GPAW 26.7.0 calculations with r2SCAN gave the formation energy, volume per atom and density of states near the Fermi level of the 16 crystals of two elements tabulated below. Mean atomic mass is derived from composition and is not a calculated result.

```
crystal   structure  formation energy (eV/atom)  mean atomic mass (u)  volume per atom (Å³)  DOS within 0.2 eV of the Fermi level (states/eV per atom)
LuH2       fluorite                       -0.77                  59.0                  10.4                                                       0.18
ZnCu      CsCl type                       -0.10                  64.5                  12.5                                                       0.24
SbO2         rutile                       -1.22                  51.3                  13.5                                                       0.30
InNi2      P6_3/mmc                       -0.02                  77.4                  13.6                                                       0.65
Rh7W          Fm-3m                       -0.10                 113.0                  14.1                                                       0.92
TaCu         P4/nmm                        0.15                 122.2                  15.1                                                       0.88
AlMo3         Pm-3n                       -0.26                  78.7                  15.2                                                       0.44
W5Mo3            P2                        0.00                 150.9                  15.9                                                       0.45
Si7C             R3                        0.32                  26.1                  15.9                                                       0.09
TiMo           Pmm2                       -0.08                  71.9                  16.0                                                       1.04
LiAl          Fd-3m                       -0.19                  17.0                  16.1                                                       0.14
Al3Ag    Cu3Au type                        0.07                  47.2                  16.5                                                       0.32
Al2In     CdI2 type                        0.18                  56.3                  19.4                                                       0.40
CdSe      rock salt                       -0.65                  95.7                  22.9                                                       0.19
CaGe2        rutile                        0.06                  61.8                  32.8                                                       0.28
Sr3Ga         Fm-3m                        0.00                  83.1                  37.8                                                       0.73
```

Where the mean atomic mass is higher, the density of states near the Fermi level is mostly higher as well. The tendency fails for W5Mo3 compared with TiMo: mean atomic mass 150.9 u against 71.9 u, yet density of states near the Fermi level 0.45 states/eV per atom against 1.04 states/eV per atom, so its density of states near the Fermi level is lower despite its higher mean atomic mass.

Another exception concerns CdSe, whose mean atomic mass of 95.7 u is higher than the 56.3 u of Al2In, but whose density of states near the Fermi level of 0.19 states/eV per atom is lower than the 0.40 states/eV per atom of Al2In. Of these crystals, TiMo has the highest density of states near the Fermi level, at 1.04 states/eV per atom, and Si7C the lowest density of states near the Fermi level, at 0.09 states/eV per atom.